In this example, 7 crystals of space group P3m1 that contain arsenic are compared. Their density and lattice parameter a were calculated with PBEsol, using SIESTA 5.4.2. No calculation is needed for the mean atomic mass, since it follows from the formula of each crystal.

```
crystal,mean atomic mass (u),density (g/cm³),a (Å)
Al6As5P,47,3.44,4.01
In2AsP,84,5.11,4.25
Al2GaAs2P,51,3.78,3.98
GaInBiAs,117,6.38,4.41
CoRhBiAs,111,10.73,3.78
GaInAsP,73,4.92,4.09
Ga3SbAs2,80,5.31,4.14
```

The lowest density in this set, 3.44 g/cm³, belongs to Al6As5P, and the highest density, 10.73 g/cm³, belongs to CoRhBiAs. In general, the mean atomic mass tends to be higher where the density is higher. This is a tendency, not a strict rule. Not all crystals follow the trend, as CoRhBiAs and GaInBiAs show. The density is higher for CoRhBiAs (10.73 g/cm³ versus 6.38 g/cm³), but the mean atomic mass of CoRhBiAs, 111 u, is lower than that of GaInBiAs, 117 u. In GaInBiAs the atoms are heavier than in CoRhBiAs, yet the density is lower. This is because the volume per atom of GaInBiAs, 30.5 Å³, is greater than that of CoRhBiAs, 17.2 Å³.